**Crystals of three elements: formation energy, net spin moment per atom and volume per atom**

Below are formation energy, net spin moment per atom and volume per atom of 10 crystals of three elements, calculated with PBE using VASP 6.6.1. Only the mean atomic mass is not calculated. It is fixed by the formula.

| crystal | formation energy (eV/atom) | mean atomic mass (u) | net moment per atom (μB) | volume per atom (Å³) |
|---|---|---|---|---|
| Mn21Al2B6 (Fm-3m) | -0.211 | 43.9 | 0.733 | 10.2 |
| HfFe6Si6 (P6/mmm) | -0.487 | 52.5 | 0.556 | 12.3 |
| LaMn9P4 (I4/mcm) | -0.458 | 54.1 | 0.104 | 12.3 |
| CaCrP (I4_1md) | -0.421 | 41.0 | 0.000 | 20.5 |
| Sc4Ni7Si2 (Pbam) | -0.608 | 49.8 | 0.000 | 14.0 |
| Lu4Al12Ni (Im-3m) | -0.444 | 63.7 | 0.000 | 18.1 |
| Hf5CoBi3 (P6_3/mcm) | -0.175 | 175.4 | 0.000 | 21.8 |
| V6Be15Cu8 (Fm-3m) | -0.121 | 32.7 | 0.000 | 10.1 |
| Hf5CrSb9 (P4/n) | -0.334 | 136.0 | 0.000 | 23.5 |
| Sc2Ga9Co3 (Cmcm) | -0.452 | 63.9 | 0.000 | 15.1 |

The largest volume per atom in the table belongs to Hf5CrSb9, at 23.5 Å³, and the smallest to V6Be15Cu8, at 10.1 Å³. On the whole, volume per atom follows mean atomic mass: where the mean atomic mass is higher, the volume per atom tends to be larger. The trend does not hold for LaMn9P4 and CaCrP. Although the mean atomic mass of LaMn9P4 is higher (54.1 u versus 41.0 u), its volume per atom is smaller (12.3 Å³ versus 20.5 Å³). For the 3 entries that contain hafnium, the mean volume per atom comes to 19.2 Å³, while the rest come to 14.3 Å³.